Here are 8 crystals of space group Fm-3m with their volume per atom, effective hole mass and effective electron mass. Every value comes from an SCAN calculation run in GPAW 26.7.0.

| crystal | volume per atom (Å³) | hole mass (mₑ) | electron mass (mₑ) |
|---|---|---|---|
| Tl2SiF6 | 16.838 | 1.2 | 0.5 |
| Cs2LiBiBr6 | 34.733 | 1.5 | 0.5 |
| Cs2NaBiBr6 | 37.178 | 1.9 | 0.4 |
| Cs2AgSbCl6 | 30.410 | 0.4 | 0.4 |
| Cs2AgAsCl6 | 28.123 | 0.4 | 0.3 |
| Cs2AgBiBr6 | 36.102 | 0.4 | 0.3 |
| Rb3Sb | 42.698 | 1.0 | 0.2 |
| Na3Sb | 25.772 | 0.3 | 0.1 |

Here effective electron mass and effective hole mass go hand in hand. Where the effective electron mass is larger, the effective hole mass is usually larger too. The trend does not hold for Tl2SiF6 and Cs2NaBiBr6. With 0.5 mₑ against 0.4 mₑ, Tl2SiF6 is the one whose effective electron mass is larger, but its effective hole mass is smaller (1.2 mₑ against 1.9 mₑ). The 3 crystals that contain silver have a mean effective hole mass of 0.4 mₑ, compared with 1.2 mₑ for the rest.